Results for crystals that contain bismuth: density of states near the Fermi level and mean nearest-neighbour distance

Calculations with r2SCAN in the unnamed code were made for 8 crystals that contain bismuth, and the density of states near the Fermi level and mean nearest-neighbour distance obtained from them are listed below.

```
crystal     structure  DOS within 0.2 eV of the Fermi level (states/eV per atom)  mean nearest-neighbour distance (Å)
Sr2NbBiO6      P4/mmm                                                       0.12                               2.2263
In2Ni3Bi2        C2/m                                                       0.47                               2.6147
AuBi        NiAs type                                                       0.38                               2.8995
Ni4Sn2BiSb     I4/mmm                                                       0.63                               2.5995
AgAuPdBi         R-3m                                                       0.30                               2.9093
Au2BiCl           R3m                                                       0.26                               2.5153
Li2HgBi         F-43m                                                       0.58                               3.0968
Sr2TiBiO6      P4/mmm                                                       0.09                               2.1684
```

The density of states near the Fermi level and the mean nearest-neighbour distance went largely together: a higher density of states near the Fermi level usually came with a larger mean nearest-neighbour distance. One exception was Ni4Sn2BiSb: its density of states near the Fermi level was higher than that of AgAuPdBi (0.63 states/eV per atom against 0.30 states/eV per atom), yet its mean nearest-neighbour distance, 2.5995 Å, was smaller than the 2.9093 Å of AgAuPdBi. The values of the density of states near the Fermi level spanned the range between Sr2TiBiO6, with 0.09 states/eV per atom, and Ni4Sn2BiSb, with 0.63 states/eV per atom.